The shear modulus, volume per atom and maximum zone-centre phonon frequency without LO shift of 21 crystals of four elements were calculated with PET-OMat-S, using UPET, and are collected in the table.

| crystal | structure | shear modulus (GPa) | volume per atom (Å³) | max. phonon at Γ, no LO shift (cm⁻¹) |
|---|---|---|---|---|
| Sc3Al3In2N8 | C2/m | 123 | 10.86 | 709.37 |
| Mn2CdSnO6 | P-3m1 | 44 | 12.49 | 728.61 |
| Cr2BiAsO6 | R3 | 54 | 12.62 | 595.56 |
| ScAlBi2O6 | R3 | 56 | 12.71 | 671.34 |
| Ti2TaSiC4 | P3m1 | 66 | 12.86 | 764.86 |
| HfTa2VO8 | C222 | 53 | 13.48 | 848.41 |
| TiMoSi3Ge | C2 | 117 | 14.28 | 412.80 |
| LuMnCoSi2 | I-4m2 | 66 | 14.78 | 405.52 |
| HgGeB2C | Pmn2_1 | 37 | 14.93 | 989.81 |
| TiTaMo2Si4 | Pmm2 | 64 | 15.21 | 419.98 |
| VPtSiGe | Pm | 64 | 15.33 | 402.91 |
| Ga3InAsN3 | Cm | 51 | 15.47 | 566.76 |
| CoNiPCl | P3m1 | 17 | 15.61 | 423.04 |
| NaNbSO2 | P4/mmm | 74 | 15.90 | 420.11 |
| InBAsP | Pmn2_1 | 51 | 19.30 | 655.11 |
| Cu2AuAsS4 | P-42m | 19 | 20.05 | 303.03 |
| Ga2InBAs4 | P3m1 | 33 | 22.65 | 576.47 |
| AlGa3InAs5 | R3m | 34 | 24.90 | 352.45 |
| Mg7ZnTe2Se6 | Amm2 | 16 | 28.23 | 306.37 |
| In4SbAs2P | P-42m | 24 | 30.50 | 267.48 |
| Al4GaInSb6 | P3m1 | 25 | 31.18 | 315.75 |

HgGeB2C has the highest maximum zone-centre phonon frequency without LO shift in the table (989.81 cm⁻¹), and In4SbAs2P the lowest maximum zone-centre phonon frequency without LO shift (267.48 cm⁻¹). The data show a tendency for the volume per atom to be smaller in crystals whose maximum zone-centre phonon frequency without LO shift is higher. Comparing InBAsP with TiMoSi3Ge gives a counterexample. The maximum zone-centre phonon frequency without LO shift of InBAsP (655.11 cm⁻¹) exceeds that of TiMoSi3Ge (412.80 cm⁻¹), while the volume per atom of InBAsP (19.30 Å³) is larger than that of TiMoSi3Ge (14.28 Å³). With almost equal maximum zone-centre phonon frequency without LO shift, 303.03 cm⁻¹ for Cu2AuAsS4 and 306.37 cm⁻¹ for Mg7ZnTe2Se6, the two crystals still differ markedly in volume per atom, at 20.05 Å³ and 28.23 Å³. Averaged over the 3 crystals that contain boron, the maximum zone-centre phonon frequency without LO shift is 740.46 cm⁻¹. For the remaining crystals, the mean is 495.24 cm⁻¹.